**Table of change in volume per atom, maximum gap near the Fermi level and distance to the site's neighbours for point defects in crystals that contain nitrogen**

The table below lists the change in volume per atom, maximum gap near the Fermi level and distance to the site's neighbours of 8 point defects in crystals that contain nitrogen, as calculated with r2SCAN in VASP 6.6.1.

\begin{tabular}{lrrrrr}
\hline
crystal & crystal structure & defect & change in volume (\%) & max. gap near the Fermi level (eV) & mean distance to neighbours (Å) \\
\hline
Ga3AlN4 & Cm & 8.33\% Zn & 0.25 & 2.601 & 1.9951 \\
BN & zinc blende & F-doped, cell of 32 atoms & 2.64 & 3.177 & 1.8631 \\
Al2PN & Cm & 16.7\% Zn & -0.06 & 1.640 & 2.0061 \\
Si3N4 & P6\_3/m & 12.5\% C & 2.66 & 2.601 & 1.8360 \\
As2PN5 & Cm & 25\% Ge & -0.37 & 1.741 & 1.8057 \\
GaAlN2 & R-3m & 6.25\% Ge & 0.66 & 2.278 & 2.1014 \\
Y2Sc5InN8 & C222 & 20\% Ti & -2.49 & 0.676 & 2.2079 \\
Hf3N4 & I-43d & Ti-doped, cell of 28 atoms & -0.88 & 1.129 & 2.2829 \\
\hline
\end{tabular}

A larger change in volume per atom was usually found in the crystals whose maximum gap near the Fermi level was larger. This tendency did not hold for Ga3AlN4 with 8.33% Zn and GaAlN2 with 6.25% Ge. Although Ga3AlN4 with 8.33% Zn had the larger maximum gap near the Fermi level (2.601 eV against 2.278 eV), its change in volume per atom of 0.25 % was smaller than the 0.66 % of GaAlN2 with 6.25% Ge. The maximum gap near the Fermi level ranged from 0.676 eV for Y2Sc5InN8 with 20% Ti to 3.177 eV for F-doped BN.